Each row of the table is one of 7 crystals of space group R-3m that contain oxygen. The columns give the electronic permittivity, density and birefringence from r2SCAN+D3(BJ)-ATM calculations. The unnamed code was used for all of them.

```
crystal    electronic relative permittivity  density (g/cm³)  birefringence, extraordinary less ordinary index
GaCuO2                                5.487              6.3                                             -0.31
Ba2CuO2F                              3.520              5.1                                             -0.13
Ba3Ta2O8                              3.479              6.7                                              0.03
YCuO2                                 4.647              5.0                                             -0.16
AlGaCu2O4                             5.370              5.8                                             -0.34
YAuO2                                 5.149              8.1                                             -0.12
Ba3Nb2O8                              3.580              5.4                                              0.03
```

Look at the birefringence and the electronic permittivity side by side. Where the birefringence is higher, the electronic permittivity is mostly lower. Compare GaCuO2 with AlGaCu2O4. The birefringence of GaCuO2 is higher, -0.31 against -0.34. But the electronic permittivity of GaCuO2 is higher, 5.487 against 5.370.